Computed effective hole mass, Debye temperature and band gap across crystals of space group R3m that contain sulfur

We report the effective hole mass, Debye temperature and band gap of 7 crystals of space group R3m that contain sulfur, calculated at the PBE level with CP2K.

| crystal | hole mass (mₑ) | elastic Debye temperature (K) | band gap (eV) |
|---|---|---|---|
| ScAgS2 | 0.46 | 280.56 | 1.25 |
| BaTiS3 | 0.53 | 280.02 | 0.41 |
| LiGaS2 | 0.63 | 273.16 | 1.25 |
| BaSrSO | 0.64 | 256.47 | 2.37 |
| AgSbS2 | 0.68 | 201.52 | 0.38 |
| Li3NbTeS3 | 1.86 | 172.25 | 2.20 |
| Li3NbTe3S | 0.97 | 135.30 | 1.46 |

We find the lowest Debye temperature for Li3NbTe3S, 135.30 K, and the highest for ScAgS2, 280.56 K. The data show a tendency for effective hole mass to be smaller where Debye temperature is higher. This does not hold for Li3NbTeS3 and Li3NbTe3S: Li3NbTeS3 has the higher Debye temperature (172.25 K against 135.30 K), but its effective hole mass is larger (1.86 mₑ against 0.97 mₑ). Crystals that contain lithium (3 in total) have a mean Debye temperature of 193.57 K, against 254.64 K for the others. Measured band gaps are usually larger than those obtained with PBE.